**Ionisation energy, surface energy, band gap and electron affinity calculated for films with (11-20) faces that contain lead**

We report here the ionisation energy, surface energy, band gap and electron affinity of 9 films with (11-20) faces that contain lead, as calculated at the PBE level in GPAW.

| crystal | crystal structure | film | ionisation energy (eV) | surface energy (J/m²) | band gap (eV) | electron affinity (eV) |
|---|---|---|---|---|---|---|
| GeSn2Pb(11-20) | P3m1 | 4.6 Å | 4.303 | 0.365 | 0.162 | 4.141 |
| CdPbSeS(11-20) | R3m | 8.3 Å | 4.972 | 0.212 | 1.445 | 3.527 |
| SnPbSeS(11-20) | R3m | 8.5 Å | 4.524 | 0.170 | 1.049 | 3.475 |
| CdPbTeSe(11-20) | R3m | 8.7 Å | 5.114 | 0.125 | 1.647 | 3.467 |
| SnPb2Se2S(11-20) | P3m1 | 4.3 Å | 4.694 | 0.145 | 1.400 | 3.293 |
| MgPbTeSe(11-20) | R3m | 4.3 Å | 5.195 | 0.156 | 1.902 | 3.293 |
| SnPb2TeS2(11-20) | P3m1 | 4.3 Å | 4.647 | 0.136 | 1.365 | 3.282 |
| PbSnS2(11-20) | R-3m | 4.2 Å | 4.767 | 0.113 | 1.491 | 3.276 |
| PbClF(11-20) | P6_3/mmc | 6.4 Å | 6.215 | 0.274 | 3.345 | 2.869 |

Broadly speaking, the band gap follows the ionisation energy: where one is higher, the other is usually larger. This tendency is not without exceptions. CdPbSeS(11-20) has a higher ionisation energy than PbSnS2(11-20) (4.972 eV against 4.767 eV), yet its band gap is smaller (1.445 eV against 1.491 eV). At 3.345 eV, the band gap of PbClF(11-20) is the largest in the set. The smallest value, 0.162 eV, belongs to GeSn2Pb(11-20). Averaged over the 5 crystals that contain tin, the band gap is 1.093 eV. For the other crystals the mean is 2.085 eV.